Using VASP with LDA, we obtained the density and lattice parameter a of 15 crystals of space group Fm-3m that contain magnesium, listed below.

```
crystal  density (g/cm³)  a (Å)
MgRe3               16.8    6.1
MgCd3                7.6    6.8
La3Mg                6.1    7.8
Y3Mg                 4.4    7.6
Mg2RuH6              3.8    6.5
MgZrF6               3.1    7.9
Sr3Mg                3.1    8.5
MgSc3                3.0    7.1
Mg2FeH6              3.0    6.3
YMg3                 3.0    7.1
CaMg3                1.9    7.3
Ca3Mg                1.8    8.0
LiMg3                1.6    6.9
Mg                   1.5    6.8
Li3Mg                1.0    6.7
```

We find no clear connection between the density and the lattice parameter a in this set. The lattice parameter a ranges from 6.1 Å for MgRe3 to 8.5 Å for Sr3Mg.

Calculations with LDA typically underestimate volumes slightly, so the densities are slightly overestimated.